The table lists 13 point defects in crystals that contain titanium with their gap between filled and empty levels, maximum shift of a host atom and defect formation energy. All values were calculated with PBE in the unnamed plane-wave code.

```
crystal      crystal structure                                                                 defect  gap between filled and empty levels (eV)  max. shift of a host atom (Å)  defect formation energy (eV)
Sr2TiSnO6                 I4/m                                    Ti-on-Sr antisite, cell of 30 atoms                                      1.25                          1.319                         1.995
TiPtSi                    Pnma                                    Pt-on-Ti antisite, cell of 24 atoms                                      0.00                          0.064                         1.854
Zr3TiO8                  I-42m                                      Li interstitial, cell of 25 atoms                                      0.00                          0.300                         0.702
BaTiO3                    Cmm2  Ti vacancy, +2.4% biaxial strain in the (110) plane, cell of 29 atoms                                      0.00                          0.470                        13.444
TiO2                    C222_1                                           Ti vacancy, cell of 35 atoms                                      0.08                          1.231                         5.641
HfTiO4                    C2/m                              O vacancy (site 1 of 4), cell of 35 atoms                                      0.61                          0.183                         6.059
ZrTiPb2O6                 I4mm                                      Zr interstitial, cell of 31 atoms                                      0.39                          1.187                         1.091
Ba4Ti2PtO10               Cmce                                      Li interstitial, cell of 35 atoms                                      0.53                          0.551                         0.039
HfTiPb2O6                 I4mm                             O vacancy (next to 1 Hf), cell of 29 atoms                                      0.22                          0.481                         4.851
Mg2ZrTiS6                   R3                             Mg vacancy (site 2 of 2), cell of 39 atoms                                      0.00                          0.165                         4.726
Ti3O                     P-31c                                           Ti vacancy, cell of 47 atoms                                      0.00                          0.092                         2.767
TiGaCl6                      –                                    Ti vacancy, sheet, cell of 31 atoms                                      1.96                          0.984                         3.295
ZrTiN2O                     Cc                              N vacancy (site 2 of 2), cell of 29 atoms                                      0.00                          0.143                         2.692
```

The maximum shift of a host atom and the gap between filled and empty levels tend to rise together. A larger maximum shift of a host atom usually comes with a larger gap between filled and empty levels. The O vacancy in HfTiO4 and the Ti vacancy in TiO2 are a counterexample. With 1.231 Å against 0.183 Å, the Ti vacancy in TiO2 has the larger maximum shift of a host atom. But its gap between filled and empty levels is smaller: 0.08 eV, against 0.61 eV for the O vacancy in HfTiO4. All defects here carry no charge. The energies assume that atoms are exchanged with the pure elements.